Listed here are 10 crystals that contain nickel together with their c-axis Drude plasma energy, density of states near the Fermi level, formation energy and basal-plane product of resistivity and mean free path, each obtained from a PBE calculation in VASP 6.6.1.

```
crystal           c-axis Drude plasma energy (eV)  DOS within 0.2 eV of the Fermi level (states/eV per atom)  formation energy (eV/atom)  basal-plane product of resistivity and mean free path (×10⁻¹⁶ Ω m²)
NiPtSi (P3m1)                                4.91                                                      0.393                      −0.537                                                                 11.9
Co2NiAg (P4/mmm)                             6.44                                                      1.411                       0.328                                                                  7.4
FeNi2Pt (R-3m)                               4.85                                                      1.063                      −0.027                                                                  5.4
NiCuSn3 (P3m1)                               7.21                                                      0.492                       0.016                                                                  9.7
FeCo2Ni (R-3m)                               5.58                                                      1.183                       0.036                                                                  6.5
Al3NiCu2 (P-3m1)                             6.32                                                      0.210                      −0.355                                                                 12.0
AlNiCu (P3m1)                                6.70                                                      0.549                      −0.155                                                                  9.3
NiPt (P4/nmm)                                5.51                                                      1.450                      −0.036                                                                  5.6
AlNiRh (P3m1)                                3.54                                                      0.607                      −0.370                                                                  7.4
TaNi2 (I4/mmm)                               3.85                                                      0.454                      −0.338                                                                 12.5
```

No crystal here exceeds NiPt in density of states near the Fermi level, and none falls below Al3NiCu2, whose value of 0.210 states/eV per atom compares with 1.450 states/eV per atom for NiPt. Sorting the table by basal-plane product of resistivity and mean free path shows the density of states near the Fermi level changing in the opposite direction in most cases, if not in all. Among the crystals that break the pattern are Co2NiAg and FeNi2Pt, where a larger basal-plane product of resistivity and mean free path for Co2NiAg (7.4 ×10⁻¹⁶ Ω m² against 5.4 ×10⁻¹⁶ Ω m²) goes with a higher density of states near the Fermi level (1.411 states/eV per atom against 1.063 states/eV per atom). Taking only the 3 crystals that contain copper, the density of states near the Fermi level averages 0.417 states/eV per atom, whereas the others average 0.937 states/eV per atom.